This table covers band gap and lattice parameter a for 10 crystals of space group P4mm. The numbers come from calculations. They were run in SIESTA 5.4.2 with PBE+D3. These calculations do not show whether every crystal here can be made. Some exist only on paper.

| crystal | band gap (eV) | a (Å) |
|---|---|---|
| Bi2IBrO2 | 1.5 | 4.0294 |
| K2Ag2TeSe | 0.7 | 4.6768 |
| Sb2IBrO2 | 1.1 | 3.9158 |
| As2IBrO2 | 0.3 | 3.6963 |
| CdSnO2 | 0.8 | 4.0442 |
| Li2Ag2TeSe | 0.3 | 4.1635 |
| MgSnO2 | 1.4 | 3.9221 |
| Na2Ag2TeSe | 0.3 | 4.3748 |
| RbNaHI | 3.5 | 4.2837 |
| In2IBrO2 | 0.0 | 3.8806 |

The top value of the lattice parameter a belongs to K2Ag2TeSe: 4.6768 Å. The bottom value belongs to As2IBrO2: 3.6963 Å. Sort the crystals by lattice parameter a. The band gap then shows no clear order. One element moves down its group in Li2Ag2TeSe 4.1635 Å, Na2Ag2TeSe 4.3748 Å, K2Ag2TeSe 4.6768 Å. Each step raises the lattice parameter a.